**Band gaps of crystals that contain oxygen**

Calculated values (G0W0@PBE, VASP) of the band gaps are listed for 12 crystals that contain oxygen. Structures: relaxed with PBEsol before these calculations. Unlike the other columns, the mean atomic mass is not a result of the calculations but of the formula.

```
crystal            band gap (eV)  mean atomic mass (u)
KPTeH2O3 (Cm)               5.32                  31.0
ZnBe2CdO4 (Pm)              2.91                  32.5
LaScO3 (P-6m2)              2.97                  46.4
MgZnCdO3 (P3m1)             2.37                  41.7
Cu3AgO2 (R-3m)              1.39                  55.1
ScAlIn2O6 (P-6m2)           3.80                  39.8
GaBO3 (R-3c)                6.57                  25.7
ZrHfO4 (Pmmn)               5.85                  55.6
CaTa2O6 (P-31m)             5.95                  55.3
YInSi2O7 (C2)               5.85                  33.8
SrTiO3 (Amm2)               3.41                  36.7
Li2ZrO3 (C2/c)              5.77                  25.5
```

There is no clear relation between the mean atomic mass and the band gap of these crystals. The mean atomic mass of Cu3AgO2, 55.1 u, is close to that of ZrHfO4, 55.6 u. Their band gaps, 1.39 eV and 5.85 eV, are not.